Defect formation energy and maximum shift of a host atom of point defects in crystals that contain arsenic

For 13 point defects in crystals that contain arsenic, the table gives the defect formation energy and maximum shift of a host atom. These values come from calculations with PET-OMat-S+D3(BJ), carried out in UPET.

```json
[
  {"crystal": "BAs", "crystal structure": "zinc blende", "defect": "As interstitial, cell of 55 atoms", "defect formation energy (eV)": 8.51, "max. shift of a host atom (Å)": 0.64},
  {"crystal": "Nb2AsP", "crystal structure": "Cm", "defect": "Nb vacancy (site 1 of 4), cell of 23 atoms", "defect formation energy (eV)": 3.90, "max. shift of a host atom (Å)": 0.11},
  {"crystal": "AlGa3AsP3", "crystal structure": "R3m", "defect": "P vacancy (site 3 of 3), cell of 31 atoms", "defect formation energy (eV)": 3.29, "max. shift of a host atom (Å)": 0.49},
  {"crystal": "AlInSbAs", "crystal structure": "R3m", "defect": "In vacancy, cell of 27 atoms", "defect formation energy (eV)": 3.05, "max. shift of a host atom (Å)": 0.42},
  {"crystal": "Al2GaAs2P", "crystal structure": "Pm", "defect": "P interstitial, cell of 25 atoms", "defect formation energy (eV)": 2.92, "max. shift of a host atom (Å)": 1.27},
  {"crystal": "Ga3In3As5P", "crystal structure": "P3m1", "defect": "As interstitial, cell of 37 atoms", "defect formation energy (eV)": 2.53, "max. shift of a host atom (Å)": 1.08},
  {"crystal": "In5SbAs2P2", "crystal structure": "R3m", "defect": "In-on-As antisite (site 1 of 2), cell of 30 atoms", "defect formation energy (eV)": 2.01, "max. shift of a host atom (Å)": 0.17},
  {"crystal": "K4ZnAs2", "crystal structure": "R-3m", "defect": "K vacancy (9-fold site), cell of 27 atoms", "defect formation energy (eV)": 1.53, "max. shift of a host atom (Å)": 0.29},
  {"crystal": "As2Te3", "crystal structure": "C2/m", "defect": "Te vacancy (site 2 of 3), cell of 29 atoms", "defect formation energy (eV)": 1.36, "max. shift of a host atom (Å)": 0.43},
  {"crystal": "Ga4SbAs3", "crystal structure": "Amm2", "defect": "H interstitial, cell of 33 atoms", "defect formation energy (eV)": 1.10, "max. shift of a host atom (Å)": 0.47},
  {"crystal": "LiMgAs", "crystal structure": "half-Heusler", "defect": "Mg-on-Li antisite, cell of 24 atoms", "defect formation energy (eV)": 0.90, "max. shift of a host atom (Å)": 0.06},
  {"crystal": "AlGaInAs3", "crystal structure": "Cm", "defect": "Al-on-Ga antisite (site 2 of 2), cell of 24 atoms", "defect formation energy (eV)": -0.25, "max. shift of a host atom (Å)": 0.01},
  {"crystal": "Sr3AsBr3", "crystal structure": "Pm-3m", "defect": "Br interstitial, cell of 29 atoms", "defect formation energy (eV)": -1.86, "max. shift of a host atom (Å)": 1.61}
]
```

No crystal in the table exceeds the Br interstitial in Sr3AsBr3 in maximum shift of a host atom, which reaches 1.61 Å there, and none falls below the Al-on-Ga antisite in AlGaInAs3, at 0.01 Å. Between the maximum shift of a host atom and the defect formation energy there is no clear relation in this table.

Each defect is neutral, and its energy is for atoms exchanged with the pure elements.